# Calculated electron affinity and minimum direct gap of single layers

We calculated the electron affinity and minimum direct gap of 12 single layers using HSE06@PBE as implemented in GPAW, and the results are collected in the following table. The geometries were taken from earlier relaxations performed with PBE.

| crystal | electron affinity (eV) | minimum direct gap (eV) |
|---|---|---|
| PbF2 | 3.300 | 6.08 |
| CaZnH4O4 | 1.266 | 4.73 |
| Y2S3 | 4.183 | 4.02 |
| Hg2MoO4 | 4.136 | 3.76 |
| PtO2 | 4.974 | 3.68 |
| GeSn3O4 | 2.477 | 3.67 |
| Y2Se3 | 4.200 | 3.51 |
| HfS2 | 4.727 | 3.19 |
| AlAs | 3.584 | 3.08 |
| Y2Te3 | 4.248 | 2.75 |
| PbO2 | 7.027 | 2.49 |
| GeSnSe4 | 5.485 | 0.90 |

Of all entries, PbO2 shows the largest electron affinity, 7.027 eV, and CaZnH4O4 the smallest, 1.266 eV. A smaller minimum direct gap is mostly found in crystals whose electron affinity is larger. For PtO2 and AlAs the tendency does not hold. With 4.974 eV, the electron affinity of PtO2 is larger than the 3.584 eV of AlAs, yet its minimum direct gap, 3.68 eV, is larger than 3.08 eV. An additional exception appears for Y2S3 and GeSn3O4, where the larger electron affinity belongs to Y2S3 (4.183 eV, as opposed to 2.477 eV) even though the minimum direct gap of Y2S3 is larger (4.02 eV compared with 3.67 eV).